## Calculated band gaps of crystals that contain zinc

The table below lists the band gaps of 10 crystals that contain zinc, as calculated with PW91 in GPAW 26.7.0. Before the values were computed, the structures were relaxed with LDA. The column of mean atomic masses was derived from the formulas, not from the calculations.

```
crystal            band gap (eV)  mean atomic mass (u)
MgZnO2 (Cmmm)              2.169                  30.4
MgZn4CdO6 (R3)             0.997                  41.2
Zn2GeSe2S2 (Fmm2)          1.857                  60.8
ZnSnP2 (I-42d)             0.997                  61.5
ZnSnP2 (Pmn2_1)            0.357                  61.5
ZnSnP2 (Aem2)              0.603                  61.5
Zn2Cd2TeSe3 (R3m)          0.000                  90.0
Zn2Cd2Te3Se (R3m)          0.374                 102.2
ZnCdHgSe3 (Imm2)           0.221                 102.5
ZnCdHgTe3 (Imm2)           0.414                 126.9
```

At one end of the range lies MgZnO2, whose band gap of 2.169 eV is the largest in the table. At the other end lies Zn2Cd2TeSe3, with 0.000 eV. As a rule, though not without exceptions, the band gap is smaller for those crystals whose mean atomic mass is higher. An exception to this is found in ZnCdHgTe3 and Zn2Cd2TeSe3. The mean atomic mass of ZnCdHgTe3 is higher (126.9 u against 90.0 u), yet its band gap is larger, at 0.414 eV compared with 0.000 eV. The table may be divided into the 5 crystals that contain cadmium and the others. The mean band gap is 0.401 eV in the first group and 1.197 eV in the second. The crystals Zn2GeSe2S2 and ZnSnP2 (Aem2) have nearly the same mean atomic mass (60.8 u and 61.5 u), yet their values of band gap differ clearly: 1.857 eV against 0.603 eV.